This table holds elastic constant C13, transverse speed of sound and effective electron mass of 13 crystals of space group R3m that contain phosphorus, all worked out by calculation in VASP with PBE.

```
crystal,C13 (GPa),transverse speed of sound (km/s),electron mass (mₑ)
KScPBr,17.4,2.43,1.43
NaScPBr,16.8,2.49,1.59
RbScPBr,17.2,2.18,1.39
AlBSbP,34.5,3.82,0.32
Al4InAs2P3,36.3,3.45,0.35
GaCuPCl,26.5,2.68,0.17
Ga7As2P5,31.4,3.32,0.08
CsScPBr,16.6,2.00,0.81
GaAlP2,37.9,3.95,0.38
Al4Sb2AsP,30.4,3.06,0.15
Al7As5P2,35.5,3.58,0.33
Al5AsP4,40.1,4.19,0.33
AlGa2In2P5,34.8,3.17,0.09
```

- The tendency is for the elastic constant C13 to be higher in crystals whose transverse speed of sound is higher.
- Not every pair follows the tendency. AlBSbP has a higher transverse speed of sound than Al4InAs2P3 (3.82 km/s and 3.45 km/s), but its elastic constant C13 is lower (34.5 GPa and 36.3 GPa).
- Mean transverse speed of sound: 2.28 km/s for the 4 crystals that contain bromine, 3.47 km/s for the rest.